# Results for crystals that contain oxygen: maximum atomic spin moment and formation energy

The table lists the maximum atomic spin moment and formation energy of 8 crystals that contain oxygen, calculated with PBE in VASP. Unlike the other columns, the mean atomic mass is determined by the composition alone and does not come from the calculations.

<table>
<tr><th>crystal</th><th>max. spin moment of an atom (μB)</th><th>formation energy (eV/atom)</th><th>mean atomic mass (u)</th></tr>
<tr><td>ZnCd2CuO4 (Pm)</td><td>0.6</td><td>-0.9107</td><td>52</td></tr>
<tr><td>CrBiO4 (Cmcm)</td><td>1.2</td><td>-1.3543</td><td>54</td></tr>
<tr><td>V4Mn3PbO12 (Im-3)</td><td>3.9</td><td>-1.9772</td><td>38</td></tr>
<tr><td>Mn3O4 (F-43m)</td><td>4.3</td><td>-1.5903</td><td>33</td></tr>
<tr><td>ZrTiMn2O6 (R3)</td><td>4.4</td><td>-2.4914</td><td>34</td></tr>
<tr><td>LiMnPO4 (Pnma)</td><td>4.5</td><td>-2.1345</td><td>22</td></tr>
<tr><td>SrDyPbSbO6 (F-43m)</td><td>4.8</td><td>-2.1904</td><td>68</td></tr>
<tr><td>LaGdV2O6 (P4/mmm)</td><td>6.6</td><td>-2.8163</td><td>49</td></tr>
</table>

The maximum atomic spin moment and the formation energy largely run in opposite directions: the higher the formation energy, the smaller the maximum atomic spin moment in most cases. Against this tendency, the maximum atomic spin moment of Mn3O4 (4.3 μB) is larger than that of V4Mn3PbO12 (3.9 μB), even though the formation energy of Mn3O4 (-1.5903 eV/atom) is higher than that of V4Mn3PbO12 (-1.9772 eV/atom).